### Crystals of the WC type and their calculated Young's modulus, elastic constant C13 and lattice parameter a

Each of the 8 crystals of the WC type in the table was calculated with PBEsol in the unnamed code, and the rows give the resulting Young's modulus, elastic constant C13 and lattice parameter a.

```
crystal  Young's modulus (GPa)  C13 (GPa)  a (Å)
LaLu                     44.86         25  3.543
CoCu                    195.51        104  2.456
MoC                     632.54        178  2.891
NbN                     557.89        148  2.935
TaP                     331.37        170  3.283
CoRh                    323.14        135  2.619
NbP                     299.68        157  3.292
NbC                     281.61        146  3.029
```

The Young's modulus and the elastic constant C13 move mostly in the same direction: a higher Young's modulus usually goes with a higher elastic constant C13. The tendency does not hold for NbN compared with TaP. With 557.89 GPa its Young's modulus is higher than the 331.37 GPa of TaP, while its elastic constant C13 of 148 GPa is lower than 170 GPa. No crystal here exceeds MoC in elastic constant C13, which reaches 178 GPa, and none falls below LaLu, which comes to 25 GPa.